### Properties of crystals of space group P2/m that contain sulfur: lattice parameter a and lattice parameter b

The table below lists the lattice parameter a and lattice parameter b of 15 crystals of space group P2/m that contain sulfur, calculated with r2SCAN+D3(BJ) in the unnamed code.

| crystal | a (Å) | b (Å) |
|---|---|---|
| Sb4Te4SeS | 7.23 | 4.1713 |
| BiSbSe2S | 7.01 | 4.0332 |
| In4Se3S3 | 6.71 | 3.8769 |
| ZrSeS | 6.04 | 3.7262 |
| HfSeS | 6.08 | 3.6888 |
| ZrSnS4 | 5.90 | 3.6546 |
| Ga4Se3S3 | 6.26 | 3.6075 |
| HfPtS4 | 5.78 | 3.5938 |
| HfTiSe2S2 | 5.98 | 3.5820 |
| NbPtSe2S2 | 5.87 | 3.5628 |
| Al4Se3S3 | 6.17 | 3.5609 |
| NbSnS4 | 5.76 | 3.5314 |
| GeSeS | 6.04 | 3.5068 |
| TiSeS | 5.92 | 3.4584 |
| SiSeS | 5.83 | 3.3798 |

Crystals with a larger lattice parameter b generally have a larger lattice parameter a as well. Compared with Al4Se3S3, ZrSnS4 has a larger lattice parameter b (3.6546 Å versus 3.5609 Å) but a smaller lattice parameter a (5.90 Å versus 6.17 Å), contrary to the general pattern. Similarly, HfPtS4 has a larger lattice parameter b than GeSeS (3.5938 Å and 3.5068 Å, respectively), whereas its lattice parameter a is smaller, at 5.78 Å against 6.04 Å for GeSeS. Values of the lattice parameter a extend from 7.23 Å in the case of Sb4Te4SeS to 5.76 Å in the case of NbSnS4.